### Minimum direct gaps of crystals that contain sodium

For 14 crystals that contain sodium, the minimum direct gaps were calculated with HSE06, using Quantum ESPRESSO 7.5, and the results are collected in the following table. All structures were first relaxed with r2SCAN, and the calculations were then performed on them. The mean atomic mass follows from the formula and is therefore not a calculated result.

| crystal | structure | minimum direct gap (eV) | mean atomic mass (u) |
|---|---|---|---|
| NaF | rock salt | 8.7 | 20.99 |
| NaCaF3 | cubic perovskite | 7.2 | 24.01 |
| NaCl | rock salt | 6.6 | 29.22 |
| KNa2CuO2 | I4mm | 3.6 | 30.10 |
| Na2LiScCl6 | Fm-3m | 5.3 | 31.06 |
| NaYCo4O8 | F-43m | 3.5 | 33.97 |
| NaYO2 | R-3m | 5.9 | 35.97 |
| NaLaCo4O8 | F-43m | 3.5 | 37.54 |
| BaNaTiNbO6 | F-43m | 3.0 | 39.71 |
| NaAuC2N2 | R-3 | 2.2 | 45.33 |
| CsKNaYCl6 | F-43m | 6.4 | 49.66 |
| NaBr | rock salt | 5.3 | 51.45 |
| K2Na2I2O | I4/mmm | 2.7 | 56.28 |
| NaIrS2 | P-3m1 | 2.4 | 69.83 |

The minimum direct gap and the mean atomic mass tend to move in opposite directions: where the minimum direct gap is larger, the mean atomic mass is usually lower. CsKNaYCl6 and NaYCo4O8 form an exception: with minimum direct gap values of 6.4 eV and 3.5 eV, the mean atomic mass of CsKNaYCl6 (49.66 u) is higher than that of NaYCo4O8 (33.97 u). Another case that does not follow the tendency concerns NaYO2 and KNa2CuO2. NaYO2 has the larger minimum direct gap of the two (5.9 eV compared with 3.6 eV), whereas its mean atomic mass is higher, at 35.97 u compared with 30.10 u for KNa2CuO2. Of the crystals listed, NaF has the largest minimum direct gap, 8.7 eV, and NaAuC2N2 the smallest, 2.2 eV.